**Crystals of space group P6/mmm and their calculated basal-plane Drude plasma energy, density of states near the Fermi level and product of resistivity and mean free path**

For 15 crystals of space group P6/mmm we calculated the basal-plane Drude plasma energy, density of states near the Fermi level and product of resistivity and mean free path with r2SCAN, using the unnamed plane-wave code, and the results are collected in the table below. Unlike the other columns, the mean atomic mass comes straight from the chemical formula and was not calculated.

```
crystal   basal-plane Drude plasma energy (eV)  mean atomic mass (u)  DOS within 0.2 eV of the Fermi level (states/eV per atom)  resistivity × mean free path (×10⁻¹⁶ Ω m²)
SrPd5                                      4.2                 103.3                                                        0.9                                      10.389
Cu2Mo                                      4.5                  74.3                                                        0.9                                       7.849
Cu2W                                       3.7                 103.6                                                        0.9                                      10.486
In2Ni3Sb                                   4.3                  87.9                                                        0.7                                      10.396
NbP2                                       8.6                  51.6                                                        0.6                                       5.909
LaPd2                                      4.3                 117.2                                                        0.5                                      16.517
LaGa2                                      4.1                  92.8                                                        0.5                                      18.720
NbC2                                      10.0                  39.0                                                        0.4                                       4.468
TaC2                                      10.1                  68.3                                                        0.4                                       4.639
SrGa2Au3                                   4.6                 136.3                                                        0.4                                      13.139
SrAg5                                      5.4                 104.5                                                        0.4                                      11.945
VB2                                        5.8                  24.2                                                        0.4                                       7.235
SrZn5                                      5.6                  69.1                                                        0.4                                      12.498
NbB2                                       8.5                  38.2                                                        0.3                                       6.040
TaB2                                       9.2                  67.5                                                        0.3                                       5.726
```

The product of resistivity and mean free path and the basal-plane Drude plasma energy broadly move in opposite directions: a larger product of resistivity and mean free path usually comes with a lower basal-plane Drude plasma energy. A counterexample is SrGa2Au3, whose product of resistivity and mean free path (13.139 ×10⁻¹⁶ Ω m²) is larger than that of SrPd5 (10.389 ×10⁻¹⁶ Ω m²) but whose basal-plane Drude plasma energy (4.6 eV) is higher than the value for SrPd5 (4.2 eV). Of all the crystals listed, LaGa2 has the largest product of resistivity and mean free path (18.720 ×10⁻¹⁶ Ω m²) and NbC2 the smallest (4.468 ×10⁻¹⁶ Ω m²). The 3 crystals that contain niobium have a mean product of resistivity and mean free path of 5.472 ×10⁻¹⁶ Ω m², compared with 10.795 ×10⁻¹⁶ Ω m² for the others. Going down the group in the series VB2 7.235 ×10⁻¹⁶ Ω m², NbB2 6.040 ×10⁻¹⁶ Ω m², TaB2 5.726 ×10⁻¹⁶ Ω m², the product of resistivity and mean free path falls at every step.